Crystals that contain carbon, calculated shear modulus, density of states near the Fermi level, elastic constant C44 and Poisson's ratio

The table lists the shear modulus, density of states near the Fermi level, elastic constant C44 and Poisson's ratio of 7 crystals that contain carbon, as calculated with PBEsol in VASP 6.6.1.

```
crystal	shear modulus (GPa)	DOS within 0.2 eV of the Fermi level (states/eV per atom)	C44 (GPa)	Poisson's ratio
ZrNbC (R3m)	43.00	0.670	19	0.384
Nb4CN3 (Pm-3m)	179.75	0.500	122	0.271
HfTiCO (P4/mmm)	158.33	0.385	113	0.246
Ti2NbC2N (I4mm)	208.68	0.349	182	0.213
Zr2Hf2CN3 (P-3m1)	162.96	0.273	130	0.243
Ti3C2N (I4/mmm)	206.90	0.265	198	0.203
Zr3NbC4 (Pm-3m)	186.74	0.231	168	0.207
```

The density of states near the Fermi level of ZrNbC, 0.670 states/eV per atom, is the highest value in the table. At the other end, 0.231 states/eV per atom is obtained for Zr3NbC4. In general, the Poisson's ratio is higher where the density of states near the Fermi level is higher. An exception is found for Ti2NbC2N and Zr2Hf2CN3: the density of states near the Fermi level of Ti2NbC2N is higher (0.349 states/eV per atom against 0.273 states/eV per atom), yet its Poisson's ratio is lower (0.213 against 0.243). It should be kept in mind that some of these crystals exist only on paper. Calculations of this kind do not establish whether they can be made.